PBEsol calculations in VASP 6.6.1 gave the electron affinity, ionisation energy, band gap and surface energy listed here for 15 films that contain zinc.

| crystal | crystal structure | film | electron affinity (eV) | ionisation energy (eV) | band gap (eV) | surface energy (J/m²) |
|---|---|---|---|---|---|---|
| K4ZnAsP(11-20) | R3m | 5.6 Å | 1.5 | 2.11 | 0.60 | 0.254 |
| NaScZn4N4(100) | P2/m | 11.5 Å | 2.9 | 3.68 | 0.80 | 0.759 |
| Mg2ZnCdO4(110) | P4mm | 8.8 Å | 3.6 | 4.85 | 1.23 | 0.640 |
| ZnCdHgSe3(11-20) | P3m1 | 6.3 Å | 4.3 | 5.55 | 1.26 | 0.299 |
| HgZnTe2(11-20) | P3m1 | 8.9 Å | 3.9 | 5.22 | 1.30 | 0.176 |
| ZnCdAsI(11-20) | R3m | 8.9 Å | 3.9 | 5.24 | 1.34 | 0.172 |
| MgZn2Cd2Te5(010) | Imm2 | 6.7 Å | 3.7 | 5.17 | 1.49 | 0.331 |
| ZnGeN2(100) | Pna2_1 | 5.5 Å | 4.1 | 5.73 | 1.60 | 1.587 |
| MgZnCd3Te5(11-20) | R3m | 9.0 Å | 3.7 | 5.39 | 1.67 | 0.275 |
| Zn5TeSeS3(010) | Imm2 | 3.9 Å | 3.3 | 5.11 | 1.81 | 0.348 |
| Zn2CdSeS2(11-20) | P3m1 | 7.9 Å | 4.0 | 5.88 | 1.90 | 0.324 |
| MgZnO2(100) | Pmn2_1 | 9.8 Å | 3.7 | 5.75 | 2.08 | 1.247 |
| Zn2CdSe2S(11-20) | P3m1 | 4.0 Å | 3.6 | 5.85 | 2.29 | 0.337 |
| MgZn2HgS4(11-20) | P3m1 | 3.9 Å | 3.7 | 6.18 | 2.45 | 0.345 |
| Ta2ZnO6(001) | C2 | 17.5 Å | 2.2 | 6.05 | 3.88 | 1.331 |

Ta2ZnO6(001) has the largest band gap in the table, 3.88 eV, and K4ZnAsP(11-20) the smallest, 0.60 eV. Crystals with a higher ionisation energy mostly have a larger band gap as well.

ZnCdHgSe3(11-20) goes against this: its ionisation energy is higher than that of Zn5TeSeS3(010) (5.55 eV against 5.11 eV), yet its band gap is smaller (1.26 eV against 1.81 eV). The 3 crystals that contain oxygen average 2.40 eV in band gap, the others 1.54 eV.